For 8 crystals of three elements we calculated the formation energies with RPA@r2SCAN in VASP 6.6.1, and the table collects the results. These calculations use structures that were relaxed with a different method, HSE06. Keep in mind that the mean atomic mass comes from the formula, not from the calculations.

```
crystal         structure  formation energy (eV/atom)  mean atomic mass (u)
LaGaO3   cubic perovskite                       -2.91                  51.3
SrMgO2             P4/mmm                       -2.67                  36.0
Ca2SnO4            I4/mmm                       -2.62                  37.6
CsNbO3               P4mm                       -2.60                  54.8
Li2CO3           P6_3/mmc                       -1.88                  12.3
BeGeN2              I-42d                       -0.76                  27.4
B2AsP                  Cm                       -0.31                  31.9
NbAuN2               R-3m                       -0.28                  79.5
```

The formation energy is highest for NbAuN2 (-0.28 eV/atom) and lowest for LaGaO3 (-2.91 eV/atom). In this table there is no clear connection between the formation energy and the mean atomic mass. For the 5 crystals that contain oxygen, the formation energy averages -2.54 eV/atom, compared with -0.45 eV/atom for the remaining ones.